**Computed distance to the site's neighbours and density of states near the Fermi level of point defects in crystals that contain silicon**

Calculations with PBEsol in VASP gave the distance to the site's neighbours and density of states near the Fermi level of 12 point defects in crystals that contain silicon, which are listed in the table.

<table>
<tr><th>crystal</th><th>crystal structure</th><th>defect</th><th>mean distance to neighbours (Å)</th><th>DOS within 0.4 eV of the Fermi level (states/eV per atom)</th></tr>
<tr><td>CeMo2Si2C</td><td>Cmmm</td><td>La-doped, +1% biaxial strain in the (110) plane, cell of 24 atoms</td><td>2.72</td><td>0.86</td></tr>
<tr><td>Ti3PtSi4</td><td>Pm</td><td>6.25% Al</td><td>2.66</td><td>0.59</td></tr>
<tr><td>Mo5Si3</td><td>I4/mcm</td><td>16.7% In</td><td>2.68</td><td>0.59</td></tr>
<tr><td>TiNi2PdSi4</td><td>Pm</td><td>6.25% Al</td><td>2.72</td><td>0.57</td></tr>
<tr><td>Ni4Si3Ge</td><td>R3</td><td>6.25% Pd</td><td>2.66</td><td>0.39</td></tr>
<tr><td>Zr2CuAgSi4</td><td>P-4m2</td><td>Cd-doped, cell of 32 atoms</td><td>2.63</td><td>0.31</td></tr>
<tr><td>Hf2SiAs3</td><td>P-4m2</td><td>12.5% Zr</td><td>2.79</td><td>0.29</td></tr>
<tr><td>Ni3PdSi4</td><td>Pm</td><td>25% In</td><td>2.65</td><td>0.29</td></tr>
<tr><td>PdPt2IrSi4</td><td>Pm</td><td>6.25% Ge</td><td>2.62</td><td>0.23</td></tr>
<tr><td>Co3NiSi8</td><td>Pm-3m</td><td>Cu-doped, cell of 24 atoms</td><td>2.38</td><td>0.20</td></tr>
<tr><td>Si5GeSn2</td><td>R3m</td><td>20% Ga</td><td>2.62</td><td>0.17</td></tr>
<tr><td>Si3Sn</td><td>C2/m</td><td>25% Ga</td><td>2.48</td><td>0.12</td></tr>
</table>

The density of states near the Fermi level was highest for La-doped CeMo2Si2C and lowest for Si3Sn with 25% Ga, with values of 0.86 states/eV per atom and 0.12 states/eV per atom. A larger distance to the site's neighbours tended to go with a higher density of states near the Fermi level in this table. Not every pair followed it. Hf2SiAs3 with 12.5% Zr had a larger distance to the site's neighbours than Ti3PtSi4 with 6.25% Al (2.79 Å against 2.66 Å), but a density of states near the Fermi level of 0.29 states/eV per atom, which was lower than the 0.59 states/eV per atom of Ti3PtSi4 with 6.25% Al. With almost equal distances to the site's neighbours, 2.66 Å for Ti3PtSi4 with 6.25% Al and 2.65 Å for Ni3PdSi4 with 25% In, the two crystals still differed clearly in density of states near the Fermi level: 0.59 states/eV per atom against 0.29 states/eV per atom.